Computed with revTPSS (VASP): electron affinity, ionisation energy and minimum direct gap for 8 films with (11-20) faces that contain sulfur. All structures had been relaxed with PBEsol before these runs.

```json
[
  {"crystal": "ZnS(11-20)", "crystal structure": "wurtzite", "film": "11.3 Å", "electron affinity (eV)": 3.344, "ionisation energy (eV)": 6.16, "minimum direct gap (eV)": 2.81},
  {"crystal": "Zn2SeS(11-20)", "crystal structure": "P3m1", "film": "7.8 Å", "electron affinity (eV)": 3.360, "ionisation energy (eV)": 6.05, "minimum direct gap (eV)": 2.69},
  {"crystal": "Zn3Cd2Se2S3(11-20)", "crystal structure": "R3m", "film": "4.0 Å", "electron affinity (eV)": 3.337, "ionisation energy (eV)": 6.02, "minimum direct gap (eV)": 2.68},
  {"crystal": "Hg2SeS(11-20)", "crystal structure": "P3m1", "film": "8.5 Å", "electron affinity (eV)": 4.582, "ionisation energy (eV)": 5.57, "minimum direct gap (eV)": 0.98},
  {"crystal": "Zn2TeS(11-20)", "crystal structure": "R3m", "film": "8.1 Å", "electron affinity (eV)": 3.426, "ionisation energy (eV)": 5.51, "minimum direct gap (eV)": 2.09},
  {"crystal": "Ge2TeS(11-20)", "crystal structure": "R3m", "film": "8.0 Å", "electron affinity (eV)": 4.050, "ionisation energy (eV)": 4.80, "minimum direct gap (eV)": 0.88},
  {"crystal": "SnPbSeS(11-20)", "crystal structure": "R3m", "film": "8.4 Å", "electron affinity (eV)": 3.460, "ionisation energy (eV)": 4.45, "minimum direct gap (eV)": 1.09},
  {"crystal": "PbS(11-20)", "crystal structure": "NiAs type", "film": "12.2 Å", "electron affinity (eV)": 3.619, "ionisation energy (eV)": 4.28, "minimum direct gap (eV)": 0.76}
]
```

A higher ionisation energy usually goes with a larger minimum direct gap. One exception is Hg2SeS(11-20). Its ionisation energy is higher than that of Zn2TeS(11-20) (5.57 eV vs 5.51 eV), but its minimum direct gap is smaller (0.98 eV vs 2.09 eV).